Crystals of space group R-3m: density of states near the Fermi level and Fermi velocity

For 7 crystals of space group R-3m, we calculated the density of states near the Fermi level and Fermi velocity with LDA (VWN) in FLEUR, and the results are listed in the table. The crystal structures were relaxed beforehand with a different method, PBE. The mean atomic mass in the table is not a calculated result. It follows directly from the chemical formula.

| crystal | DOS within 0.2 eV of the Fermi level (states/eV per atom) | mean Fermi velocity (×10⁵ m/s) | mean atomic mass (u) |
|---|---|---|---|
| NdY | 7.025 | 0.672 | 116.57 |
| KTiS2 | 0.771 | 2.392 | 37.77 |
| CoRh | 1.595 | 3.435 | 80.92 |
| HfTiGe2 | 0.293 | 3.843 | 92.90 |
| ScAlP2 | 0.154 | 4.840 | 33.47 |
| CuPt | 0.442 | 7.258 | 129.31 |
| LiAg | 0.331 | 10.072 | 57.41 |

Of all the crystals listed, LiAg has the highest Fermi velocity (10.072 ×10⁵ m/s) and NdY the lowest (0.672 ×10⁵ m/s). As a rule, the crystals with a higher Fermi velocity have a lower density of states near the Fermi level, though the rule is not strict. A counterexample is CuPt, which has a higher Fermi velocity than HfTiGe2 (7.258 ×10⁵ m/s against 3.843 ×10⁵ m/s) and still a density of states near the Fermi level that is higher (0.442 states/eV per atom against 0.293 states/eV per atom).